## Calculated refractive index, formation energy and static permittivity of crystals that contain barium

For this report I calculated the refractive index, formation energy and static permittivity of 10 crystals that contain barium, using LDA in VASP, and the results are gathered in the table below.

```
crystal        structure  long-wavelength refractive index  formation energy (eV/atom)  static relative permittivity
BaSrZrTiO6         F-43m                              2.35                     −3.6167                        141.07
BaSrZrTiO6          Pmm2                              2.29                     −3.6115                         67.34
Ba2HfTiO6           P4mm                              2.31                     −3.6969                         42.67
Ba2TiSnO6          Fm-3m                              2.30                     −3.0746                         26.96
BaSrZrPdO6         F-43m                              2.54                     −2.8084                         26.67
Ba2ScGaO4F2       I4/mmm                              2.03                     −3.3749                         22.86
BaS            NiAs type                              2.27                     −2.1504                         15.02
BaCl2               Pnma                              1.88                     −2.8127                          9.17
BaS             P6_3/mmc                              2.02                     −2.0998                          8.54
BaS          zinc blende                              1.97                     −1.9321                          6.53
```

BaSrZrPdO6 comes out with the highest refractive index in the table, 2.54, whilst BaCl2 has the lowest refractive index, 1.88. The data suggest that the refractive index tends to increase with the static permittivity, even if not every crystal follows this. BaSrZrTiO6 (Pmm2) and BaSrZrPdO6 are a case where the tendency fails, since BaSrZrTiO6 (Pmm2) has the higher static permittivity (67.34 compared with 26.67) but a refractive index that is lower (2.29 compared with 2.54). The 3 crystals that contain zirconium have a mean refractive index of 2.39, whereas the others have a mean of 2.11.